The table below lists the formation energy and density of states near the Fermi level of 15 crystals that contain gold, all calculated with PBEsol in VASP.

<table>
<tr><th>crystal</th><th>structure</th><th>formation energy (eV/atom)</th><th>DOS within 0.2 eV of the Fermi level (states/eV per atom)</th></tr>
<tr><td>Au3Se2</td><td>P4mm</td><td>0.2125</td><td>0.51</td></tr>
<tr><td>Mn3Zn2Au</td><td>Cmmm</td><td>0.0900</td><td>0.84</td></tr>
<tr><td>In2Ag2Au3Si3</td><td>Pm</td><td>0.0840</td><td>0.32</td></tr>
<tr><td>AuBiTe2</td><td>P3m1</td><td>0.0678</td><td>0.29</td></tr>
<tr><td>Au3Sb</td><td>Pmmn</td><td>0.0354</td><td>0.33</td></tr>
<tr><td>Ta6CuAu</td><td>Pm-3</td><td>0.0284</td><td>1.39</td></tr>
<tr><td>Cu3Au3Sn2</td><td>P-6m2</td><td>-0.0171</td><td>0.28</td></tr>
<tr><td>AgAuPt2</td><td>C2/m</td><td>-0.0187</td><td>0.49</td></tr>
<tr><td>AgAu5</td><td>C2/m</td><td>-0.0264</td><td>0.27</td></tr>
<tr><td>CuAg4AuSn2</td><td>Amm2</td><td>-0.0264</td><td>0.27</td></tr>
<tr><td>AuRhBi4</td><td>I422</td><td>-0.0449</td><td>0.53</td></tr>
<tr><td>AgAu2Sn2</td><td>P3m1</td><td>-0.0747</td><td>0.36</td></tr>
<tr><td>In4AgAu</td><td>P4/mmm</td><td>-0.1408</td><td>0.37</td></tr>
<tr><td>CoCuAu2Sn4</td><td>P2/m</td><td>-0.1688</td><td>0.51</td></tr>
<tr><td>Zn4Ag2AuPt</td><td>Pmmm</td><td>-0.2162</td><td>0.29</td></tr>
</table>

Sorting by density of states near the Fermi level tells little about the formation energy here, as the two do not appear to be related.